### Degree of spin polarisation near the Fermi level and volume per atom across crystals of space group P3m1

What this table holds is the degree of spin polarisation near the Fermi level and volume per atom of 6 crystals of space group P3m1. None of it is measured: every value comes from PBE calculations run in VASP.

| crystal | degree of spin polarisation (%) | volume per atom (Å³) |
|---|---|---|
| AlFePN | 29 | 14.95 |
| Co7Ir3 | 13 | 12.32 |
| InCoAu2Bi | 52 | 22.43 |
| Fe2NiIr | 11 | 12.50 |
| HfTiCrN3 | 3 | 10.04 |
| CoPtAsI | 27 | 19.55 |

Looking across the table, a higher degree of spin polarisation near the Fermi level tends to come with a larger volume per atom. Compare AlFePN with CoPtAsI. The degree of spin polarisation near the Fermi level is higher for AlFePN (29 % against 27 %), but the volume per atom of AlFePN is smaller (14.95 Å³ against 19.55 Å³). Of all the crystals here, the volume per atom is largest for InCoAu2Bi (22.43 Å³) and smallest for HfTiCrN3 (10.04 Å³). The mean volume per atom is 18.10 Å³ for the 3 crystals that contain cobalt and 12.50 Å³ for all the rest.